# Crystals of space group Pmmm that contain iridium: lattice parameter a and lattice parameter b

The table below holds 10 crystals of space group Pmmm that contain iridium. Its columns give the lattice parameter a and lattice parameter b. The values come from calculations with PBEsol in Quantum ESPRESSO.

| crystal | a (Å) | b (Å) |
|---|---|---|
| Al4CoNi2Ir | 2.8975 | 5.774 |
| AlIrWMo | 3.1156 | 4.200 |
| InCuAgIr | 3.8121 | 3.909 |
| IrRuWMo | 3.8481 | 3.881 |
| RhIrWMo | 3.8613 | 3.867 |
| TaCoIrRu | 3.7606 | 3.772 |
| NbCoIrRu | 3.7542 | 3.765 |
| NiPtIrRu | 3.7410 | 3.759 |
| CoIrRuW | 3.7081 | 3.731 |
| Co2AgIr | 2.6460 | 3.624 |

The lattice parameter a is largest for RhIrWMo (3.8613 Å). It is smallest for Co2AgIr (2.6460 Å). There is no clear tendency linking the lattice parameter b to the lattice parameter a here. Consider the 5 crystals that contain ruthenium. Their lattice parameter a averages 3.7624 Å. For all other crystals, the average is 3.2665 Å.

Not every crystal in this list is known to be makeable. Calculations of this kind do not settle that. A few exist only on paper.